**Young's modulus, elastic constant C11, elastic constant C44 and mean nearest-neighbour distance across crystals of space group R-3m**

Using UPET 0.3.1 and PET-OMat-S, the Young's modulus, elastic constant C11, elastic constant C44 and mean nearest-neighbour distance were calculated for 9 crystals of space group R-3m, as listed in the table below.

```
crystal	Young's modulus (GPa)	C11 (GPa)	C44 (GPa)	mean nearest-neighbour distance (Å)
Na4HgSb2	20	32.5	3.0	3.0021
Cs4CrPtF12	15	22.4	5.4	2.2150
As	75	107.1	43.1	2.5595
LaScAl2N4	206	280.4	77.5	2.1999
Cu3Ru	182	295.5	58.9	2.5684
SnC	150	206.4	37.0	1.8956
Rh4PbAs	76	172.9	53.0	2.4860
AuSbO2	30	110.8	1.4	2.1150
Ti2SiN	111	230.7	23.3	2.2430
```

In general, where the elastic constant C11 is higher, the Young's modulus is higher too, with some exceptions. Cu3Ru and LaScAl2N4 go against this: Cu3Ru has an elastic constant C11 of 295.5 GPa and LaScAl2N4 one of 280.4 GPa, but the Young's modulus is 182 GPa for Cu3Ru and 206 GPa for LaScAl2N4, so that of Cu3Ru is lower. Of all the crystals listed, LaScAl2N4 comes out with the highest Young's modulus (206 GPa), while Cs4CrPtF12 has the lowest (15 GPa).